## Mean nearest-neighbour distance, band gap and density of crystals of space group Pmm2 that contain phosphorus

Below are the mean nearest-neighbour distance, band gap and density of 16 crystals of space group Pmm2 that contain phosphorus. None of these numbers are measured. They come from r2SCAN calculations done in VASP 6.6.1.

```
crystal      mean nearest-neighbour distance (Å)  band gap (eV)  density (g/cm³)
Na2PC2N                                   1.7951           2.59              1.6
InBAsP                                    2.2138           0.00              5.1
Al4As2PN                                  2.2512           1.16              3.4
Al2InP3                                   2.3970           1.79              3.3
Al3SbAsP                                  2.4430           1.00              3.6
AlIn5P6                                   2.4900           1.36              4.4
AlIn3As2P2                                2.4962           1.03              4.7
Al3InSb2P2                                2.4990           0.79              4.0
Al6Sb3As2P                                2.4996           0.77              3.8
Ta2NbMoP4                                 2.4996           0.00              9.0
TaWMo2As2P2                               2.5002           0.00             10.2
AlInSbP                                   2.5297           0.62              4.5
TaNbP2                                    2.5355           0.00              8.8
AlIn5As4P2                                2.5362           0.68              5.0
Nb2AsP                                    2.5759           0.00              7.2
Ag3P                                      2.8009           0.00              8.6
```

Crystals with a larger mean nearest-neighbour distance tend to have a smaller band gap, though this is a tendency rather than a strict rule. The trend does not hold everywhere. Al3InSb2P2 has a larger mean nearest-neighbour distance than InBAsP (2.4990 Å vs. 2.2138 Å), and still its band gap (0.79 eV) is larger than that of InBAsP (0.00 eV).

These calculations do not show which of the crystals can be made in practice, and some are known only on paper.